Effective electron mass and band gap across crystals that contain antimony

Below, 8 crystals that contain antimony are compared by their effective electron mass and band gap. Every entry is a calculated result, obtained with PBE in Quantum ESPRESSO. The structures were not relaxed at the level used here. They were relaxed beforehand with PBEsol.

| crystal | electron mass (mₑ) | band gap (eV) |
|---|---|---|
| AlIn2SbP2 (Imm2) | 0.06 | 0.34 |
| Al3Sb2As (P3m1) | 0.10 | 0.43 |
| BiSbTe3 (Pnma) | 0.22 | 0.30 |
| ScPb2SbO6 (P4/mmm) | 0.30 | 2.27 |
| Al3SbAs2 (Imm2) | 0.33 | 1.07 |
| Cs2AgSbCl6 (Fm-3m) | 0.36 | 1.23 |
| SrBiSbO6 (P312) | 0.45 | 1.81 |
| Li5SbO5 (C2/m) | 0.55 | 3.18 |

- The effective electron mass ranges from 0.06 mₑ for AlIn2SbP2 to 0.55 mₑ for Li5SbO5.
- In general, the effective electron mass rises with the band gap, though not in every case.
- The tendency does not hold for ScPb2SbO6 and Cs2AgSbCl6: ScPb2SbO6 has the larger band gap, 2.27 eV against 1.23 eV, but a smaller effective electron mass, 0.30 mₑ against 0.36 mₑ.
- The 3 crystals that contain oxygen have a mean effective electron mass of 0.43 mₑ. For the others, the mean is 0.21 mₑ.